These 9 point defects in crystals that contain carbon are listed with their density of states near the Fermi level and distance to the site's neighbours, which we calculated with r2SCAN in the unnamed code.

| crystal | crystal structure | defect | DOS within 0.4 eV of the Fermi level (states/eV per atom) | mean distance to neighbours (Å) |
|---|---|---|---|---|
| Ta2GaC | P6_3/mmc | Hg-doped, cell of 32 atoms | 0.35 | 2.9986 |
| Si2Ge3C | Imm2 | 6.67% Bi | 0.11 | 2.5453 |
| Hf5C2N3 | R-3m | S-doped, cell of 30 atoms | 0.23 | 2.5024 |
| Hf3CN2 | C2/c | F-doped, cell of 36 atoms | 0.24 | 2.4578 |
| Si4GeC2 | R3m | Sn-doped, cell of 42 atoms | 0.18 | 2.4519 |
| HfC | rock salt | 12.5% F | 0.22 | 2.4241 |
| Ta6AlSiC4 | P-6m2 | O-doped, cell of 48 atoms | 0.33 | 2.3128 |
| Si6GeC | R3m | Ga-doped, cell of 32 atoms | 0.12 | 2.2983 |
| Ti3SiC2 | P6_3/mmc | N-doped, cell of 48 atoms | 0.31 | 2.1260 |

Hg-doped Ta2GaC has the highest density of states near the Fermi level in the table, 0.35 states/eV per atom, while Si2Ge3C with 6.67% Bi has the lowest, 0.11 states/eV per atom. There is no clear pattern between density of states near the Fermi level and distance to the site's neighbours across these crystals. The 3 crystals that contain germanium have a mean density of states near the Fermi level of 0.14 states/eV per atom. For the others it is 0.28 states/eV per atom.